# Effective hole mass and minimum direct gap of crystals that contain gallium

For 6 crystals that contain gallium we have calculated the effective hole mass and minimum direct gap with r2SCAN, and the runs were done in VASP 6.6.1. The results are tabulated below. The column of mean atomic mass comes from the chemical formula, not from the calculations.

\begin{tabular}{lrrrr}
\hline
crystal & structure & hole mass (mₑ) & minimum direct gap (eV) & mean atomic mass (u) \\
\hline
VGaO4 & Cmmm & 1.730 & 0.7 & 30.78 \\
Ga2BN3 & R3 & 0.615 & 3.0 & 32.05 \\
GaIn5As3P3 & Cm & 0.109 & 0.6 & 80.13 \\
GaCuS2 & R-3m & 0.634 & 1.6 & 49.35 \\
Al2Ga5As4P3 & R3m & 0.214 & 1.5 & 56.80 \\
Ga3InP4 & P-4m2 & 0.229 & 1.8 & 55.99 \\
\hline
\end{tabular}

The largest effective hole mass in the table belongs to VGaO4 (1.730 mₑ), and the smallest to GaIn5As3P3 (0.109 mₑ). Taken across the table, the crystals with the higher mean atomic mass mostly show the smaller effective hole mass. GaCuS2 goes against this: its mean atomic mass is higher than that of Ga2BN3 (49.35 u against 32.05 u), yet its effective hole mass is larger (0.634 mₑ against 0.615 mₑ). Averaged over the 3 crystals that contain phosphorus, the effective hole mass is 0.184 mₑ. For the remainder the average is 0.993 mₑ.